## Point defects in crystals that contain phosphorus: change in volume per atom and distance to the site's neighbours

For 9 point defects in crystals that contain phosphorus I computed the change in volume per atom and distance to the site's neighbours with PBEsol in CP2K 2026.2, and the results are collected in the table below.

| crystal | crystal structure | defect | change in volume (%) | mean distance to neighbours (Å) |
|---|---|---|---|---|
| Ga2In3As3P2 | R3m | 16.7% Si | -0.588 | 2.526 |
| AlGaSbP | R3m | Ge-doped, cell of 28 atoms | 0.009 | 2.609 |
| Nb3AsP2 | C2 | 25% Si | 1.170 | 2.585 |
| AlInAsP | Pmm2 | Ge-doped, cell of 24 atoms | 0.774 | 2.464 |
| CdGeP2 | I-42d | Te-doped, cell of 40 atoms | 1.135 | 2.762 |
| TaNbP2 | Imm2 | 11.1% Hf | 0.727 | 2.565 |
| Ta2Nb4AsP5 | Imm2 | 25% Zr | 2.637 | 2.626 |
| Y2CdP2Br2 | R3m | 12.5% Se | -1.256 | 2.852 |
| NaSrIn3P4 | P-43m | Hg-doped, cell of 36 atoms | 1.257 | 2.554 |

Y2CdP2Br2 with 12.5% Se has the largest distance to the site's neighbours in the table at 2.852 Å, while Ge-doped AlInAsP has the smallest at 2.464 Å. There is no obvious connection between the change in volume per atom and the distance to the site's neighbours across these crystals. Splitting the table, the 3 crystals that contain indium come to a mean distance to the site's neighbours of 2.515 Å, and the others to 2.667 Å.